For 9 crystals that contain hafnium, the densities of states near the Fermi level were calculated with SCAN using GPAW. The results are collected in the following table. All calculations used structures that had previously been relaxed with PBEsol. The column for mean atomic mass requires no calculation, since it is determined by the chemical formula.

```
crystal	DOS within 0.2 eV of the Fermi level (states/eV per atom)	mean atomic mass (u)
Hf2Ag (I4/mmm)	0.37	155.0
Hf3CN (R-3)	0.62	112.3
HfN (rock salt)	0.29	96.2
HfC (rock salt)	0.12	95.3
HfNbWN3 (Imm2)	0.34	82.9
ZrHfC2 (P4/mmm)	0.12	73.4
HfCo2Si2 (I4/mmm)	0.39	70.5
HfTiNbN3 (Imm2)	0.34	60.2
HfTi2N3 (P-3m1)	0.34	52.7
```

Within this set, the density of states near the Fermi level shows no evident dependence on the mean atomic mass. A comparison of group means shows that the 5 crystals that contain nitrogen average 0.39 states/eV per atom in density of states near the Fermi level, and the others 0.25 states/eV per atom.